Here the calculated electron affinity, minimum direct gap and ionisation energy are shown for 15 films that contain phosphorus. The values come from PBEsol calculations carried out in GPAW. Before these calculations, the structures had been relaxed with a different method, r2SCAN.

| crystal | crystal structure | film | electron affinity (eV) | minimum direct gap (eV) | ionisation energy (eV) |
|---|---|---|---|---|---|
| Al2GaAsP2(010) | Imm2 | 3.9 Å | 3.5 | 2.127 | 5.57 |
| Ga6As5P(010) | Cm | 17.9 Å | 4.0 | 1.025 | 4.89 |
| AlGa4P5(100) | Imm2 | 7.8 Å | 4.2 | 1.258 | 5.48 |
| Al3Ga2P5(010) | Cm | 5.8 Å | 5.1 | 0.587 | 5.48 |
| AlGa3As3P(010) | Cm | 9.9 Å | 4.3 | 1.120 | 5.08 |
| AlGa2P3(100) | C2 | 11.6 Å | 4.2 | 1.198 | 5.39 |
| AlP(11-20) | wurtzite | 15.4 Å | 3.7 | 1.867 | 5.57 |
| B3P2N(100) | Imm2 | 7.5 Å | 4.6 | 1.140 | 5.46 |
| GaIn3P4(010) | Cm | 6.1 Å | 4.3 | 1.262 | 5.51 |
| GaInSbP(11-20) | P3m1 | 6.3 Å | 4.5 | 0.710 | 4.86 |
| Ga2InAs2P(100) | Imm2 | 6.1 Å | 4.7 | 0.871 | 5.14 |
| AlInAsP(11-20) | P3m1 | 6.2 Å | 4.3 | 1.385 | 5.43 |
| Al2SbP(11-20) | R3m | 12.4 Å | 4.3 | 1.040 | 4.91 |
| Al2Ga2AsP3(010) | Cm | 3.9 Å | 3.6 | 2.193 | 5.67 |
| AlSiP3(001) | Pnma | 9.1 Å | 4.8 | 0.551 | 5.06 |

Of the crystals in the table, Al2Ga2AsP3(010) has the highest ionisation energy, at 5.67 eV, and GaInSbP(11-20) has the lowest, at 4.86 eV. The minimum direct gap mostly follows the ionisation energy, so that a higher ionisation energy tends to come with a larger minimum direct gap. This does not hold for Al3Ga2P5(010) and AlGa3As3P(010). Although Al3Ga2P5(010) has the higher ionisation energy of the two (5.48 eV against 5.08 eV), its minimum direct gap is smaller, at 0.587 eV against 1.120 eV. Compare Al3Ga2P5(010) and GaIn3P4(010): the ionisation energy is nearly equal (5.48 eV and 5.51 eV), yet the minimum direct gap differs clearly (0.587 eV and 1.262 eV).